# Computed minimum optical phonon frequency, density of states near the Fermi level and density for a set of crystals of space group Cmmm

For 8 crystals of space group Cmmm, the minimum optical phonon frequency, density of states near the Fermi level and density were calculated with WC using SIESTA 5.4.2, and the results are collected in the table below.

```json
[
  {"crystal": "WMo", "min. optical phonon at Γ (cm⁻¹)": 143, "DOS within 0.2 eV of the Fermi level (states/eV per atom)": 0.54, "density (g/cm³)": 14.808},
  {"crystal": "ZrSi", "min. optical phonon at Γ (cm⁻¹)": 109, "DOS within 0.2 eV of the Fermi level (states/eV per atom)": 0.47, "density (g/cm³)": 5.589},
  {"crystal": "NbMo3", "min. optical phonon at Γ (cm⁻¹)": 108, "DOS within 0.2 eV of the Fermi level (states/eV per atom)": 0.51, "density (g/cm³)": 9.890},
  {"crystal": "GaIn3", "min. optical phonon at Γ (cm⁻¹)": 26, "DOS within 0.2 eV of the Fermi level (states/eV per atom)": 0.44, "density (g/cm³)": 7.112},
  {"crystal": "Hg4TeSe3", "min. optical phonon at Γ (cm⁻¹)": -38, "DOS within 0.2 eV of the Fermi level (states/eV per atom)": 0.51, "density (g/cm³)": 9.925},
  {"crystal": "SrCd2S3", "min. optical phonon at Γ (cm⁻¹)": -81, "DOS within 0.2 eV of the Fermi level (states/eV per atom)": 0.14, "density (g/cm³)": 4.465},
  {"crystal": "NbSi", "min. optical phonon at Γ (cm⁻¹)": -87, "DOS within 0.2 eV of the Fermi level (states/eV per atom)": 0.52, "density (g/cm³)": 6.443},
  {"crystal": "CaCd2S3", "min. optical phonon at Γ (cm⁻¹)": -113, "DOS within 0.2 eV of the Fermi level (states/eV per atom)": 0.18, "density (g/cm³)": 4.220}
]
```

Sorting the table by density shows the density of states near the Fermi level generally increasing as well, with some exceptions. Compare NbMo3 with NbSi: the former has the higher density, at 9.890 g/cm³ against 6.443 g/cm³, but its density of states near the Fermi level of 0.51 states/eV per atom is lower than the 0.52 states/eV per atom of NbSi. The highest density in the table belongs to WMo, at 14.808 g/cm³, and the lowest to CaCd2S3, at 4.220 g/cm³.

Phonon frequencies are tabulated with imaginary frequencies shown as negative values. A structure with at least one of these is not stable in this form.